**Calculated values of net spin moment per atom and formation energy for crystals of four elements**

The following table collects the calculated net spin moment per atom and formation energy of 11 crystals of four elements. The calculations were carried out in VASP 6.6.1 at the PBE+U level. The mean atomic mass given in the table is not a result of the calculations but follows directly from the chemical formula.

```json
[
  {"crystal": "Nb2Mn2Cd2O9", "structure": "P-3c1", "mean atomic mass (u)": 44.30, "net moment per atom (μB)": 0.000, "formation energy (eV/atom)": -2.34},
  {"crystal": "TiV2TlF10", "structure": "Fdd2", "mean atomic mass (u)": 38.87, "net moment per atom (μB)": 0.000, "formation energy (eV/atom)": -3.17},
  {"crystal": "Sr2Tl2FeO6", "structure": "I4/mmm", "mean atomic mass (u)": 66.89, "net moment per atom (μB)": 0.000, "formation energy (eV/atom)": -1.94},
  {"crystal": "Cs3Mn2NiF9", "structure": "R-3m", "mean atomic mass (u)": 49.22, "net moment per atom (μB)": 0.133, "formation energy (eV/atom)": -2.89},
  {"crystal": "Cs4MnCo3F12", "structure": "C2/m", "mean atomic mass (u)": 49.57, "net moment per atom (μB)": 0.200, "formation energy (eV/atom)": -2.74},
  {"crystal": "Rb2Mn3Ge5O14", "structure": "P1", "mean atomic mass (u)": 38.45, "net moment per atom (μB)": 0.208, "formation energy (eV/atom)": -2.11},
  {"crystal": "V2Zn2CoO8", "structure": "C2/c", "mean atomic mass (u)": 32.27, "net moment per atom (μB)": 0.231, "formation energy (eV/atom)": -1.98},
  {"crystal": "K2VS2O7", "structure": "P2_12_12", "mean atomic mass (u)": 25.44, "net moment per atom (μB)": 0.250, "formation energy (eV/atom)": -1.85},
  {"crystal": "CsCrSe2O6", "structure": "P6_3mc", "mean atomic mass (u)": 43.88, "net moment per atom (μB)": 0.300, "formation energy (eV/atom)": -1.73},
  {"crystal": "BaNaCrF6", "structure": "P-31c", "mean atomic mass (u)": 36.26, "net moment per atom (μB)": 0.333, "formation energy (eV/atom)": -3.49},
  {"crystal": "V4Mn3AgO12", "structure": "C2/m", "mean atomic mass (u)": 33.42, "net moment per atom (μB)": 0.900, "formation energy (eV/atom)": -2.15}
]
```

Crystals with a higher mean atomic mass tend to have a smaller net spin moment per atom. Of Cs4MnCo3F12 and TiV2TlF10, it is Cs4MnCo3F12 that has the higher mean atomic mass (49.57 u, against 38.87 u for TiV2TlF10). Its net spin moment per atom, however, is larger: 0.200 μB against 0.000 μB.